# Overview of mean nearest-neighbour distance and surface energy in films with (11-20) faces that contain iridium

The mean nearest-neighbour distance and surface energy shown here for 8 films with (11-20) faces that contain iridium come from PET-OMAD-S calculations run in UPET 0.3.1.

<table>
<tr><th>crystal</th><th>crystal structure</th><th>film</th><th>mean nearest-neighbour distance (Å)</th><th>surface energy (J/m²)</th></tr>
<tr><td>CuIr(11-20)</td><td>WC type</td><td>6.6 Å</td><td>2.5181</td><td>2.51</td></tr>
<tr><td>IrMo(11-20)</td><td>WC type</td><td>5.5 Å</td><td>2.5993</td><td>3.13</td></tr>
<tr><td>Al6Cu3Ir(11-20)</td><td>P3m1</td><td>8.3 Å</td><td>2.4543</td><td>1.36</td></tr>
<tr><td>Al4CuIr(11-20)</td><td>R-3m</td><td>8.3 Å</td><td>2.4562</td><td>1.45</td></tr>
<tr><td>PtIr(11-20)</td><td>R-3m</td><td>9.6 Å</td><td>2.6426</td><td>2.62</td></tr>
<tr><td>Pd2Ir2SiGe(11-20)</td><td>P3m1</td><td>4.1 Å</td><td>2.4052</td><td>1.81</td></tr>
<tr><td>Al3Ir(11-20)</td><td>P6_3/mmc</td><td>8.6 Å</td><td>2.4833</td><td>1.36</td></tr>
<tr><td>IrRu(11-20)</td><td>WC type</td><td>6.8 Å</td><td>2.5767</td><td>3.49</td></tr>
</table>

With 2.6426 Å, PtIr(11-20) has the largest mean nearest-neighbour distance listed, while Pd2Ir2SiGe(11-20) has the smallest at 2.4052 Å. Where the surface energy is higher, the mean nearest-neighbour distance tends to be larger too. Pd2Ir2SiGe(11-20) and Al3Ir(11-20) go against this tendency. The surface energy of Pd2Ir2SiGe(11-20) is higher (1.81 J/m² against 1.36 J/m²), but its mean nearest-neighbour distance is smaller (2.4052 Å against 2.4833 Å).